# Table of maximum shift of a host atom and density of states near the Fermi level for point defects in crystals that contain tantalum

In this exercise we look at 12 point defects in crystals that contain tantalum. Their maximum shift of a host atom and density of states near the Fermi level were calculated with PBE, using the unnamed plane-wave code, and are listed in the table.

```
crystal	crystal structure	defect	max. shift of a host atom (Å)	DOS within 0.4 eV of the Fermi level (states/eV per atom)
HfTa3C4	R-3m	N interstitial, +3% biaxial strain in the (111) plane, cell of 33 atoms	0.458	0.29
TaNbMoSi6	P2	Nb vacancy, cell of 35 atoms	0.166	0.31
TaNb2VC3	R3m	Ta vacancy, cell of 27 atoms	0.098	0.52
TaSe2	–	Se vacancy, sheet, cell of 35 atoms	0.493	0.34
Ta2CN	P3m1	C vacancy, cell of 35 atoms	0.526	0.50
TaNb3P4	Pm	Ta vacancy, cell of 31 atoms	0.579	0.61
TaNbCN	Pmm2	O interstitial, cell of 33 atoms	0.205	0.45
Ba3Ti2TaO9	P4/mmm	Ta-on-Ti antisite, cell of 30 atoms	0.070	0.23
Ta2Nb3N5	P-6m2	Nb vacancy (site 2 of 2), cell of 39 atoms	0.159	0.23
Sc2Ta2GaAs	F222	Sc-on-Ga antisite, cell of 36 atoms	0.091	0.53
TiTaN2	P-3m1	N vacancy, cell of 35 atoms	0.087	0.57
TaNb2P3	P-6m2	P vacancy (next to 6 Nb), cell of 23 atoms	0.045	0.41
```

For the maximum shift of a host atom, the extremes are the Ta vacancy in TaNb3P4 at 0.579 Å and the P vacancy in TaNb2P3 at 0.045 Å. The density of states near the Fermi level and the maximum shift of a host atom show no clear relation in this table.